Crystals that contain oxygen: computed volume per atom and Debye temperature

We calculated volume per atom and Debye temperature for 9 crystals that contain oxygen with r2SCAN in VASP, and the results are collected in the table below.

```
crystal            volume per atom (Å³)  elastic Debye temperature (K)
SrO (zinc blende)                  21.9                            227
LaYO3 (P3m1)                       15.0                            338
BeWO4 (F-43m)                      20.0                            358
Ba2BiPO6 (Fm-3m)                   13.6                            443
Zr3HfO8 (I-42m)                    11.2                            466
Sr2LuFeO6 (Fm-3m)                  12.7                            509
HfSnO4 (P-42_1m)                   12.3                            514
Ba2ZrTiO6 (Fm-3m)                  13.8                            576
CdSiO3 (R-3c)                       9.2                            691
```

- In most cases a higher Debye temperature goes along with a smaller volume per atom.
- Ba2ZrTiO6 goes against this: its Debye temperature is higher than that of Zr3HfO8 (576 K against 466 K), yet its volume per atom is larger (13.8 Å³ against 11.2 Å³).
- For Debye temperature, the range runs from 227 K for SrO up to 691 K for CdSiO3.